The table gives band gaps of 11 crystals that contain oxygen. These are calculated values, obtained with PBE0 in the unnamed plane-wave code. Note on the mass column: it is taken from the formula and was not calculated.

| crystal | structure | band gap (eV) | mean atomic mass (u) |
|---|---|---|---|
| BaSnO3 | cubic perovskite | 3.38 | 61 |
| BaTiO3 | R3m | 4.64 | 47 |
| LaAlO3 | R-3c | 5.66 | 43 |
| ZnO | wurtzite | 3.22 | 41 |
| CuO | Cc | 0.00 | 40 |
| Ga2O3 | C2/m | 4.88 | 37 |
| Na2O | antifluorite | 4.18 | 21 |
| Al2O3 | R3m | 6.80 | 20 |
| SiO2 | I4/mmm | 7.91 | 20 |
| BeO | wurtzite | 10.24 | 13 |
| Li2O | antifluorite | 7.39 | 10 |

BeO has the largest band gap in the table, at 10.24 eV. CuO has the smallest, at 0.00 eV. Sorting by band gap roughly reverses the order by mean atomic mass. A larger band gap mostly means a lower mean atomic mass. BaTiO3 and CuO do not fit. With 4.64 eV against 0.00 eV, BaTiO3 has the larger band gap. Its mean atomic mass, 47 u, is nonetheless higher than that of CuO, 40 u.